# Band gap and formation energy in crystals that contain lanthanum

Using VASP and the r2SCAN method, we computed the band gap and formation energy for 14 crystals that contain lanthanum, and the table gathers them in one place. Unlike the other columns, the mean atomic mass requires no calculation of the crystal. The formula alone fixes it.

```
crystal             band gap (eV)  mean atomic mass (u)  formation energy (eV/atom)
LaAlO3 (I4/mcm)              4.06                 42.78                      −3.687
La3Pd3As4 (I-43d)            0.00                103.57                      −1.135
LaTi2O6 (I-42m)              0.00                 36.74                      −3.192
LaYSi2O7 (C2/m)              5.25                 36.00                      −3.521
La5Bi3 (P6_3/mcm)            0.00                165.19                      −1.004
NaLaHfPbO6 (F-43m)           3.32                 64.36                      −2.575
CsLaTi2O6 (P4/mmm)           2.02                 46.35                      −3.249
La2TiZnO6 (R-3)              3.47                 48.71                      −3.318
LaSn2O6 (I-42m)              0.00                 52.48                      −2.064
LaTaPb2O6 (Fm-3m)            2.07                 83.03                      −2.419
La2BeSb2S (P-6m2)            0.49                 93.74                      −0.866
LaPt5 (P6/mmm)               0.00                185.72                      −0.840
LaZrNO2 (Pmma)               1.74                 55.23                      −2.978
LaYGa2O6 (R32)               4.56                 46.33                      −2.988
```

The band gap and the formation energy are broadly linked in an inverse way, in that crystals with a larger band gap mostly show a lower formation energy. Compare LaTaPb2O6 and LaTi2O6: the band gap is larger for LaTaPb2O6 (2.07 eV, against 0.00 eV), while the formation energy is higher (−2.419 eV/atom, against −3.192 eV/atom). A further exception appears with La2BeSb2S and LaSn2O6. The band gap of La2BeSb2S is larger, at 0.49 eV compared with 0.00 eV for LaSn2O6, but its formation energy, −0.866 eV/atom, is higher than that of LaSn2O6, which is −2.064 eV/atom. If we separate the 10 crystals that contain oxygen from the rest, the mean band gap comes to 2.65 eV for that group and 0.12 eV for the others.